**Table of band gap, effective hole mass and effective electron mass for crystals that contain tin**

The band gap, effective hole mass and effective electron mass shown here were obtained from mBJ calculations in VASP for 14 crystals that contain tin. The atomic positions and cell shapes came from an earlier relaxation with r2SCAN. No calculation was needed for the mean atomic mass, as it was obtained from the formula of each crystal.

| crystal | band gap (eV) | mean atomic mass (u) | hole mass (mₑ) | electron mass (mₑ) |
|---|---|---|---|---|
| Hf2GeSnO8 (Cmmm) | 3.7 | 56.4 | 2.15 | 0.41 |
| CdSi2SnO7 (C2) | 4.8 | 36.3 | 1.92 | 0.46 |
| Si6GeSnO16 (C2/m) | 5.3 | 25.7 | 1.50 | 0.44 |
| BaTi2SnO6 (Amm2) | 2.0 | 44.8 | 2.08 | 1.15 |
| Ca3Sn2O7 (Cmcm) | 4.0 | 39.1 | 2.53 | 0.58 |
| HfSi2SnO8 (Imm2) | 4.7 | 40.1 | 1.87 | 0.41 |
| ZrSnO3 (P4mm) | 2.1 | 51.6 | 0.64 | 0.37 |
| Mg2Ag4GeSnSe8 (C2) | 1.4 | 81.4 | 0.64 | 0.22 |
| CdSnO2 (P2_1/m) | 1.2 | 65.8 | 1.02 | 0.50 |
| Sn2Pb3O7 (Cmcm) | 3.0 | 80.9 | 2.60 | 1.02 |
| MgZnSn2As4 (Aem2) | 0.5 | 78.3 | 0.57 | 0.08 |
| HfSiGe2Sn4O16 (Fmmm) | 3.0 | 45.1 | 2.53 | 0.32 |
| Sr3HfSn2O9 (P4/mmm) | 3.6 | 54.9 | 1.91 | 0.35 |
| La2TiSnO6 (R-3) | 1.5 | 54.0 | 0.72 | 1.32 |

When the crystals were compared, those with a larger band gap mostly had a lower mean atomic mass. An exception to this was Hf2GeSnO8: its band gap (3.7 eV) was larger than that of BaTi2SnO6 (2.0 eV), but its mean atomic mass (56.4 u) was higher than that of BaTi2SnO6 (44.8 u). The band gap ranged from 0.5 eV for MgZnSn2As4 to 5.3 eV for Si6GeSnO16.